## Minimum optical phonon frequency, Young's modulus and elastic constant C33 of crystals that contain tantalum

Listed here are 12 crystals that contain tantalum together with their minimum optical phonon frequency, Young's modulus and elastic constant C33, each obtained from a SevenNet-0 calculation in SevenNet.

```
crystal	min. optical phonon at Γ (cm⁻¹)	Young's modulus (GPa)	C33 (GPa)
Ta8C5 (R-3m)	99	253	402.08
Hf2Ti2TaN5 (R3m)	69	243	354.06
TaAlCoIr (P4mm)	77	122	341.77
TaNbW2 (P4/mmm)	56	126	307.63
TaNb2Co8Mo (P3m1)	55	141	307.60
Ta2Co12P7 (P-6)	-52	132	261.42
Ta4CoRu (P4/mmm)	52	43	239.02
Ta3Nb (P4/mmm)	62	31	223.71
Ba3TaSn2O9 (P4/mmm)	62	184	191.01
TaNb2VN4 (P4/mmm)	-203	95	152.62
TaNbN (P4/nmm)	51	128	136.47
TaSi4Ge5 (I-4m2)	28	46	133.16
```

The minimum optical phonon frequency ranges from −203 cm⁻¹ for TaNb2VN4 to 99 cm⁻¹ for Ta8C5. Taken as a whole, the table shows a tendency for the elastic constant C33 to be higher in crystals whose minimum optical phonon frequency is higher. Ba3TaSn2O9 goes against this trend. Its minimum optical phonon frequency is higher than that of Ta2Co12P7, 62 cm⁻¹ against −52 cm⁻¹. Yet its elastic constant C33 is lower, 191.01 GPa against 261.42 GPa. The 3 crystals that contain nitrogen have a mean minimum optical phonon frequency of −28 cm⁻¹, and the others one of 49 cm⁻¹. When reading the phonon table, a negative frequency should be taken as an imaginary one. Its presence means that this form of the structure is not stable. These results do not establish that every crystal listed can be made. Some of them are known only from calculations.